We calculated the density and lattice parameter a of 6 crystals of space group I-4 that contain hydrogen with PET-OMAD-S, using UPET 0.3.1. The table collects the results. The mean atomic mass is read off the formula. It is not an output of the calculations.

<table>
<tr><th>crystal</th><th>mean atomic mass (u)</th><th>density (g/cm³)</th><th>a (Å)</th></tr>
<tr><td>LiH2N</td><td>5.74</td><td>1.238</td><td>4.898</td></tr>
<tr><td>Li3AgH8N4</td><td>12.05</td><td>2.388</td><td>4.909</td></tr>
<tr><td>Li3TlH8N4</td><td>18.08</td><td>2.892</td><td>5.017</td></tr>
<tr><td>HfTiV4H8</td><td>31.30</td><td>6.839</td><td>5.240</td></tr>
<tr><td>NaLi3H8N4</td><td>6.74</td><td>1.263</td><td>4.951</td></tr>
<tr><td>KLi3H8N4</td><td>7.75</td><td>1.243</td><td>4.999</td></tr>
</table>

The lattice parameter a ranges from 4.898 Å for LiH2N up to 5.240 Å for HfTiV4H8. Crystals with a higher mean atomic mass mostly have a larger lattice parameter a too. Li3AgH8N4 and NaLi3H8N4 go against this. Li3AgH8N4 has the higher mean atomic mass, 12.05 u to 6.74 u, while its lattice parameter a of 4.909 Å is smaller than the 4.951 Å of NaLi3H8N4.